Results for crystals of space group P-1 that contain oxygen: band gap, lattice parameter c and volume per atom

Below are 6 crystals of space group P-1 that contain oxygen, each with its band gap, lattice parameter c and volume per atom as calculated with r2SCAN+D4 in the unnamed plane-wave code.

```
crystal         band gap (eV)    c (Å)  volume per atom (Å³)
PH20C20S12O4F6            0.0  15.8897                  11.8
Te2H3C4NO                 0.0  11.5140                  14.7
H6C14SN2OF2               0.3  11.5581                  11.0
H3Se2C4NO                 0.9  10.6172                  13.2
H3C4S2NO                  1.3  10.6361                  12.3
H5C9SClO                  1.4  11.2219                  11.1
```

Where the lattice parameter c is larger, the band gap is mostly smaller. The tendency does not hold between H5C9SClO and H3Se2C4NO: the lattice parameter c is 11.2219 Å for H5C9SClO and 10.6172 Å for H3Se2C4NO, but the band gap is 1.4 eV for H5C9SClO and 0.9 eV for H3Se2C4NO, so H5C9SClO has the larger band gap. H3Se2C4NO marks the lower end of the lattice parameter c values with 10.6172 Å, and PH20C20S12O4F6 the upper end with 15.8897 Å.